For 7 crystals of space group Cmmm that contain gallium, formation energy and volume per atom were calculated with PET-MAD-S 1.6 using UPET 0.3.1 and are tabulated below. The mean atomic mass column comes from the formula alone.

| crystal | mean atomic mass (u) | formation energy (eV/atom) | volume per atom (Å³) |
|---|---|---|---|
| AlGa | 48.4 | 0.078 | 16.48 |
| Ga7InN8 | 44.7 | -0.142 | 9.82 |
| Ga4Te3S | 86.7 | -0.316 | 27.29 |
| GaIn3Te4 | 115.6 | -0.360 | 29.14 |
| GaIn3Se4 | 91.3 | -0.518 | 24.62 |
| GaIn3S4 | 67.8 | -0.560 | 21.89 |
| YGa3N4 | 44.3 | -0.562 | 10.72 |

- On the whole, the volume per atom is larger where the mean atomic mass is higher.
- Ga7InN8 is an exception: its mean atomic mass is higher than that of YGa3N4 (44.7 u against 44.3 u), yet its volume per atom is smaller (9.82 Å³ against 10.72 Å³).
- The series GaIn3S4 21.89 Å³, GaIn3Se4 24.62 Å³, GaIn3Te4 29.14 Å³ changes one element down a group, and the volume per atom grows with each step.
- The volume per atom is largest for GaIn3Te4 (29.14 Å³) and smallest for Ga7InN8 (9.82 Å³).